Survey of minimum direct gaps across crystals that contain aluminium

We consider 7 crystals that contain aluminium. Their minimum direct gaps were computed in SIESTA at the LDA level and are listed below. The structures used here come from an earlier relaxation with rVV10. The mean atomic mass is not a result of the calculations. It follows directly from the formula.

| crystal | structure | minimum direct gap (eV) | mean atomic mass (u) |
|---|---|---|---|
| AlB5N6 | P-6m2 | 3.2 | 13.8 |
| AlB3N4 | Imm2 | 3.0 | 14.4 |
| AlB2N3 | C2/m | 2.9 | 15.1 |
| AlBN2 | Amm2 | 2.8 | 16.5 |
| AlGaBN3 | P-3m1 | 1.8 | 24.9 |
| AlBP2 | Amm2 | 0.8 | 24.9 |
| AlBAs2 | Amm2 | 0.8 | 46.9 |

On the whole, the minimum direct gap is smaller where the mean atomic mass is higher. This is a tendency, not a law.